# Data on mean nearest-neighbour distance, density of states near the Fermi level and density for crystals that contain boron

Listed below are 13 crystals that contain boron with their mean nearest-neighbour distance, density of states near the Fermi level and density, all calculated with PBE+D3(BJ) in GPAW 26.7.0.

| crystal | structure | mean nearest-neighbour distance (Å) | DOS within 0.2 eV of the Fermi level (states/eV per atom) | density (g/cm³) |
|---|---|---|---|---|
| AlBAs2 | P-3m1 | 2.174 | 0.34 | 4.5 |
| AlB3P2N2 | P3m1 | 1.839 | 0.23 | 2.7 |
| AlB3PN3 | P3m1 | 1.676 | 0.09 | 3.3 |
| AuBSe2 | P3m1 | 2.266 | 0.26 | 8.0 |
| ScB3N4 | Pmm2 | 1.498 | 0.14 | 2.8 |
| B2TeS2 | P-3m1 | 2.048 | 0.28 | 4.5 |
| AlB3SbN3 | P3m1 | 1.759 | 0.11 | 4.9 |
| InB3N4 | Pmm2 | 1.493 | 0.12 | 3.8 |
| B3SbN4 | Pmm2 | 1.473 | 0.24 | 3.4 |
| InB3P2N2 | P3m1 | 1.872 | 0.29 | 3.9 |
| Ba3B | P6_3/mcm | 2.952 | 1.43 | 3.8 |
| InB3N4 | P-6m2 | 1.701 | 0.08 | 3.5 |
| AlB3AsN3 | P3m1 | 1.704 | 0.11 | 4.2 |

- Values of density of states near the Fermi level range from 0.08 states/eV per atom for InB3N4 (P-6m2) up to 1.43 states/eV per atom for Ba3B.
- Crystals with a higher density of states near the Fermi level mostly have a larger mean nearest-neighbour distance as well, though not without exceptions.
- B3SbN4 and AlB3SbN3 run against this tendency: B3SbN4 has the higher density of states near the Fermi level of the two (0.24 states/eV per atom against 0.11 states/eV per atom), yet its mean nearest-neighbour distance is smaller (1.473 Å against 1.759 Å).
- The 9 crystals that contain nitrogen have a mean density of states near the Fermi level of 0.16 states/eV per atom, the others one of 0.58 states/eV per atom.

Calculations like these say nothing about whether all the crystals can be made. Some of them exist only on paper.